**Crystals of two elements: mean nearest-neighbour distance and density**

The mean nearest-neighbour distance and density given here for 10 crystals of two elements are computed values. They come from rSCAN calculations carried out with GPAW 26.7.0. Unlike the other columns, the mean atomic mass is not computed. It is fixed by the composition.

| crystal | structure | mean nearest-neighbour distance (Å) | density (g/cm³) | mean atomic mass (u) |
|---|---|---|---|---|
| LiAl | Fd-3m | 2.75 | 1.8 | 16.96 |
| Li3As | Fm-3m | 2.65 | 2.8 | 23.94 |
| LiBr | wurtzite | 2.54 | 2.9 | 43.42 |
| InGe | zinc blende | 2.66 | 5.4 | 93.72 |
| CdS | rock salt | 2.72 | 5.9 | 72.23 |
| LaAs | rock salt | 3.10 | 6.0 | 106.92 |
| InN | wurtzite | 2.16 | 6.9 | 64.41 |
| CdO | rock salt | 2.35 | 8.2 | 64.20 |
| In2Pt | antifluorite | 2.77 | 10.8 | 141.57 |
| TaW3 | Fm-3m | 2.77 | 18.7 | 183.12 |

The density of TaW3 is the highest in this set, at 18.7 g/cm³. At the other end, LiAl has a density of 1.8 g/cm³. In this table, mean atomic mass and density mostly rise together. A few crystals may depart from this. InGe and CdO run against this trend. InGe has the higher mean atomic mass (93.72 u against 64.20 u). Yet its density is lower, at 5.4 g/cm³ against 8.2 g/cm³. The heavier atoms of InGe do not make it the denser crystal. Each atom takes up more room, with 28.869 Å³ against 12.989 Å³ for CdO. This difference in volume fully accounts for the lower density of InGe. Of the crystals listed, 3 contain lithium. These have a mean density of 2.5 g/cm³, compared with 8.8 g/cm³ for the remainder.